### Calculated change in volume per atom and distance to the site's neighbours of point defects in crystals that contain hafnium

The table below lists the change in volume per atom and distance to the site's neighbours of 7 point defects in crystals that contain hafnium, all calculated with PBEsol in the unnamed code.

```
crystal     crystal structure                      defect  change in volume (%)  mean distance to neighbours (Å)
ZrHf3O8                  Pmm2   F-doped, cell of 24 atoms                 0.301                           2.1572
Hf2Ti4C3N3                 Cm                    12.5% Fe                -1.138                           2.1469
ZrHfH4                   Imma  Ta-doped, cell of 24 atoms                -2.101                           1.9658
Hf2TiVO8                   Pm   F-doped, cell of 24 atoms                 0.840                           1.9521
HfSiO4               I4_1/amd                      25% Re                 4.601                           1.8673
HfTaNbC3                 I4mm  Mo-doped, cell of 30 atoms                -0.477                           2.2466
Hf2Ta3NbN6              P-6m2  Sb-doped, cell of 48 atoms                 1.459                           2.3373
```

The change in volume per atom spans the range from -2.101 % for Ta-doped ZrHfH4 to 4.601 % for HfSiO4 with 25% Re. In this table, the distance to the site's neighbours does not rise or fall in any consistent way with the change in volume per atom. Among the 3 crystals that contain oxygen, the mean change in volume per atom comes to 1.914 %, whereas the other crystals average -0.564 %.